Crystals of two elements: densities of states near the Fermi level

This table collects calculated densities of states near the Fermi level for 15 crystals of two elements, obtained with HISS as implemented in the unnamed code. All calculations use structures relaxed beforehand with r2SCAN. No calculation is needed for the mean atomic mass, which is determined by the formula.

```
crystal  structure  mean atomic mass (u)  DOS within 0.2 eV of the Fermi level (states/eV per atom)
MoC        WC type                    54                                                       0.14
Al3Cu2       P-3m1                    42                                                       0.18
Hf2Si       I4/mcm                   128                                                       0.24
Pt2W          Cmcm                   191                                                       0.29
VSi2        P6_222                    36                                                       0.34
V5S4          I4/m                    43                                                       0.34
WMo8        I4/mmm                   106                                                       0.38
Ta3W5        Im-3m                   183                                                       0.52
Rh2W          Cmcm                   130                                                       0.53
Sc3S2         R-3m                    40                                                       0.55
Ta3W2       I4/mmm                   182                                                       0.73
Cr3Rh        Pm-3n                    65                                                       0.74
Ta3Mo2      I4/mmm                   147                                                       0.79
Ba2Sr7       P-3m1                    99                                                       1.35
Ti2Ta3      I4/mmm                   128                                                       1.43
```

The density of states near the Fermi level ranges from 0.14 states/eV per atom for MoC to 1.43 states/eV per atom for Ti2Ta3. Sorting the entries by mean atomic mass gives no recognizable pattern in the density of states near the Fermi level.

For Rh2W and Ti2Ta3, the mean atomic mass is nearly identical (130 u, 128 u), while the density of states near the Fermi level is 0.53 states/eV per atom and 1.43 states/eV per atom respectively. Split by whether they contain tantalum, the crystals give mean values of density of states near the Fermi level of 0.87 states/eV per atom for the 4 that do and 0.46 states/eV per atom for those that do not.